**Band gap and electron affinity for a set of films that contain bismuth**

Here are calculated values for 11 films that contain bismuth, covering band gap and electron affinity, obtained with LAK using VASP 6.6.1. These calculations start from structures that had already been relaxed with PBE.

| crystal | crystal structure | film | band gap (eV) | electron affinity (eV) |
|---|---|---|---|---|
| Al2BiAs(11-20) | P3m1 | 10.7 Å | 1.1 | 3.557 |
| NaBiSeS(11-20) | R3m | 8.3 Å | 2.1 | 2.991 |
| NaBiTeSe(11-20) | R3m | 4.4 Å | 1.9 | 3.051 |
| NaBiO2(001) | C2/c | 9.6 Å | 2.4 | 2.363 |
| BiSb(11-20) | R3m | 11.2 Å | 0.3 | 4.154 |
| Al3Ga3Bi2SbAs3(010) | Cm | 6.4 Å | 0.4 | 4.481 |
| Bi2SeO2(101) | I4/mmm | 7.5 Å | 2.3 | 2.648 |
| Bi2Se3(001) | Pnma | 22.9 Å | 1.4 | 4.226 |
| In2BiSb(11-20) | R3m | 9.5 Å | 0.6 | 3.863 |
| LaBiS3(11-20) | P3m1 | 6.9 Å | 2.4 | 3.012 |
| TlBiSe2(11-20) | R-3m | 10.8 Å | 0.4 | 4.177 |

The electron affinity spans from 2.363 eV for NaBiO2(001) up to 4.481 eV for Al3Ga3Bi2SbAs3(010). There is a general tendency for the band gap to be smaller where the electron affinity is larger, with some exceptions. One pair that goes against the trend is Bi2Se3(001) and BiSb(11-20). The electron affinity is 4.226 eV for Bi2Se3(001) and 4.154 eV for BiSb(11-20), while the band gap is 1.4 eV and 0.3 eV, so the band gap of Bi2Se3(001) is larger despite its larger electron affinity. The mean electron affinity is 2.802 eV over the 3 crystals that contain sodium and 3.765 eV over the others. For BiSb(11-20) and Bi2Se3(001) the electron affinity is practically the same (4.154 eV and 4.226 eV), whereas the band gap comes out at 0.3 eV and 1.4 eV respectively.